Young's modulus and elastic constant C44 in crystals of four elements

The Young's modulus and elastic constant C44 shown here were calculated for 12 crystals of four elements with MACE 0.3.16 at the MACE-MPA-0 level.

```
crystal      structure  Young's modulus (GPa)  C44 (GPa)
BaCaMg2O4       P4/mmm                     96       10.2
CrAgSeS            R3m                     61       17.6
Ga2In3As2P3        R3m                     72       24.5
Cu4SiSnO8          I-4                     51       25.8
RbAlGeO4          P6_3                     84       29.7
SrMnCoAs2        I-4m2                     79       34.9
Ti2CoCuSb2         R3m                    147       54.6
Sr2ZrRuO6       P4/mmm                    192       60.9
Ti3Ta2CuRu4       P4mm                    182       68.2
LiAgIr2O6           R3                    145       73.0
Mn6PtRuN2       P4/mmm                    252      114.5
Zr4Nb2CN5        P-3m1                    395      133.5
```

Most crystals with a higher elastic constant C44 also have a higher Young's modulus, with some exceptions. Compare Cu4SiSnO8 and BaCaMg2O4. With 25.8 GPa, the elastic constant C44 of Cu4SiSnO8 is higher than the 10.2 GPa of BaCaMg2O4, yet its Young's modulus, 51 GPa, is lower than 96 GPa.

The tendency likewise fails for LiAgIr2O6 and Sr2ZrRuO6. With 73.0 GPa against 60.9 GPa, LiAgIr2O6 has the higher elastic constant C44, while its Young's modulus (145 GPa) is lower than that of Sr2ZrRuO6 (192 GPa). The highest Young's modulus belongs to Zr4Nb2CN5 with 395 GPa, the lowest Young's modulus to Cu4SiSnO8 with 51 GPa.

The calculations say nothing about whether all of these crystals can be prepared. A number of them are purely hypothetical so far.